Crystals that contain zinc: Young's modulus, longitudinal speed of sound and formation energy

The table lists the Young's modulus, longitudinal speed of sound and formation energy of 15 crystals that contain zinc, calculated with PBEsol in the unnamed code. These results say nothing about whether each crystal can be made. Some exist only on paper.

```
crystal       structure  Young's modulus (GPa)  longitudinal speed of sound (km/s)  formation energy (eV/atom)
ZnAl2O4          spinel                    266                                8.60                     -2.6965
Zr2TiZn3N6         P31m                    211                                6.99                     -0.9795
HfZn3Al3           R-3m                    135                                5.13                     -0.1351
Mg3ZnSi2          Pn-3m                     94                                6.39                     -0.0652
Zn5CdO6            P3m1                     93                                5.49                     -1.3692
Zn3CdSiSnO8         R3m                     82                                5.74                     -1.6312
ZnInCuSe3            Cm                     65                                4.11                     -0.4807
Zn5CdTe5S          P3m1                     55                                3.74                     -0.4082
ZnAl2Te4          P-42m                     55                                3.66                     -0.4043
Zn5CdTe3Se3        P3m1                     55                                3.78                     -0.4774
Zn3CdTe3Se         P3m1                     54                                3.65                     -0.4109
MgZn2Te2Se           Cm                     50                                3.84                     -0.6084
Zn2Hg2TeSe2S       P3m1                     49                                3.39                     -0.3596
ZnCd3Te4           P3m1                     41                                3.28                     -0.3674
MgZn5Te6          P-31m                     30                                3.36                     -0.2399
```

ZnAl2O4 has the highest longitudinal speed of sound in the table, 8.60 km/s. ZnCd3Te4 has the lowest longitudinal speed of sound, 3.28 km/s. Crystals with a higher Young's modulus mostly have a higher longitudinal speed of sound. ZnAl2Te4 breaks this tendency: its Young's modulus is higher than that of MgZn2Te2Se (55 GPa against 50 GPa), yet its longitudinal speed of sound is lower (3.66 km/s against 3.84 km/s). For the 8 crystals that contain tellurium, the mean longitudinal speed of sound is 3.59 km/s. For the rest it is 6.06 km/s.